# Crystals that contain molybdenum compared by mean nearest-neighbour distance, longitudinal speed of sound and transverse speed of sound

This table holds calculated values of mean nearest-neighbour distance, longitudinal speed of sound and transverse speed of sound for 11 crystals that contain molybdenum. The calculations used EAM and were run in LAMMPS.

| crystal | structure | mean nearest-neighbour distance (Å) | longitudinal speed of sound (km/s) | transverse speed of sound (km/s) |
|---|---|---|---|---|
| TiMo8 | I4/mmm | 2.719 | 6.4 | 3.4 |
| Ti3Mo2 | R-3m | 2.763 | 6.0 | 3.2 |
| NiMo3 | Fm-3m | 2.683 | 5.8 | 3.2 |
| WMo | P4/mmm | 2.736 | 5.7 | 3.1 |
| WMo | P4/nmm | 2.737 | 5.7 | 3.1 |
| TiTaMo4 | Cmmm | 2.752 | 5.8 | 3.1 |
| W5Mo3 | R32 | 2.625 | 5.5 | 2.9 |
| TaW4Mo3 | Cmmm | 2.739 | 5.4 | 2.9 |
| TaW2Mo | Ama2 | 2.626 | 5.2 | 2.8 |
| Ta3WMo3 | R3m | 2.746 | 5.0 | 2.6 |
| AuMo2 | P-3m1 | 2.744 | 4.9 | 2.5 |

No crystal in the table exceeds the mean nearest-neighbour distance of Ti3Mo2, and none falls below that of W5Mo3. Knowing the longitudinal speed of sound of a crystal here says little about its mean nearest-neighbour distance.